## Table of distance to the site's neighbours and substitution energy for phosphorus-doped crystals

The table lists the distance to the site's neighbours and substitution energy of 10 phosphorus-doped crystals, calculated with PBE+D3(BJ) in the unnamed plane-wave code.

| crystal | crystal structure | defect | mean distance to neighbours (Å) | substitution energy (eV) |
|---|---|---|---|---|
| WMo3S8 | Pmm2 | P-doped, cell of 24 atoms | 2.4158 | 1.79 |
| MoS2 | P6_3/mmc | P-doped, +0.75% biaxial strain in the (0001) plane, cell of 24 atoms | 2.4121 | 1.70 |
| W4Se5S3 | Cm | P-doped, cell of 24 atoms | 2.4063 | 1.77 |
| Bi2Sb4Te9 | Cm | P-doped, cell of 30 atoms | 2.9324 | 1.02 |
| Ta2WMoS8 | Cm | P-doped, cell of 24 atoms | 2.4495 | 2.20 |
| NbWMo2S8 | Pm | P-doped, cell of 36 atoms | 2.4206 | 1.76 |
| Pt3SnSe6S2 | P3m1 | P-doped, cell of 48 atoms | 2.4089 | 0.42 |
| W3MoTe4S4 | Pm | P-doped, cell of 24 atoms | 2.4200 | 1.11 |
| Sn4Se3S5 | Cm | P-doped, cell of 24 atoms | 2.6234 | 2.12 |
| Al2SeS | P-6m2 | P-doped, cell of 72 atoms | 2.3003 | 1.80 |

Here the substitution energy and the distance to the site's neighbours do not vary together in any recognizable way. No crystal in the table exceeds the substitution energy of P-doped Ta2WMoS8, which is 2.20 eV, and none falls below that of P-doped Pt3SnSe6S2, which is 0.42 eV.

The defects are neutral, and their energies refer to atoms exchanged with the pure elements.